**Crystals of space group P-4m2 that contain selenium: minimum optical phonon frequency and elastic constant C13**

Listed below are 9 crystals of space group P-4m2 that contain selenium with their minimum optical phonon frequency and elastic constant C13, as computed with MACE-MPA-0 in MACE 0.3.16. The mean atomic mass is not a result of the calculations. It follows from the chemical formula.

| crystal | mean atomic mass (u) | min. optical phonon at Γ (cm⁻¹) | C13 (GPa) |
|---|---|---|---|
| Mg2SeS | 39.9 | 102 | 45.4 |
| Li2VSe2 | 44.6 | 88 | 19.0 |
| Zn2SeS | 60.4 | 78 | 51.2 |
| Mn2TeSe | 79.1 | 57 | 35.4 |
| LiGa3As2Se2 | 65.5 | 54 | 33.1 |
| Al3CuP2Se2 | 45.5 | 54 | 61.1 |
| HfNbSe4 | 97.9 | 39 | 50.3 |
| Ca4Te3Se | 77.8 | 24 | 16.8 |
| TiNbSe4 | 76.1 | 11 | 49.2 |

The highest and lowest values of the elastic constant C13 are those of Al3CuP2Se2 (61.1 GPa) and Ca4Te3Se (16.8 GPa). For these crystals, the mean atomic mass and the elastic constant C13 appear unrelated. Mn2TeSe and Ca4Te3Se have nearly the same mean atomic mass (79.1 u and 77.8 u) but clearly different values of elastic constant C13 (35.4 GPa and 16.8 GPa).